**Computed band gap and energy above the bulk of sheets that contain cadmium**

Calculations with PBE+D3(BJ) in Quantum ESPRESSO were carried out for 17 sheets that contain cadmium. The table lists the resulting band gap and energy above the bulk.

```
crystal	form	band gap (eV)	energy above the bulk (J/m²)
MgCdCl4	2 layers	4.2	0.201
ZnCdBr2Cl2	single layer	3.5	0.202
Cd2HgCl6	2 layers	2.7	0.200
Cd3HgBr3Cl5	single layer	2.7	0.197
CdGeCl6	2 layers	2.5	0.182
CaCdI4	4 layers	2.3	0.217
CdHgBr4	2 layers	2.0	0.211
CdGeI4	single layer	2.0	0.221
CdSn5O6	single layer	1.6	0.550
CdSn3O4	single layer	1.5	0.566
CdPb3O4	2 layers	1.4	0.443
CdPbTe2	single layer	1.0	0.344
CdSbSe3	single layer	0.9	0.351
In2Cd2O5	2 layers	0.7	0.388
Cd2AsI	single layer	0.3	0.274
CdGe2SnTe2	single layer	0.0	0.656
Cd2PCl	3 layers	0.0	0.334
```

Crystals with a larger band gap generally had a lower energy above the bulk. Against the tendency, CdSn5O6 shows a larger band gap than Cd2AsI (1.6 eV vs. 0.3 eV), while its energy above the bulk is higher (0.550 J/m² vs. 0.274 J/m²).

A mean energy above the bulk of 0.591 J/m² was found for the 3 crystals that contain tin, compared with 0.269 J/m² for the remainder. Of all entries, CdGe2SnTe2 had the highest energy above the bulk (0.656 J/m²) and CdGeCl6 the lowest (0.182 J/m²).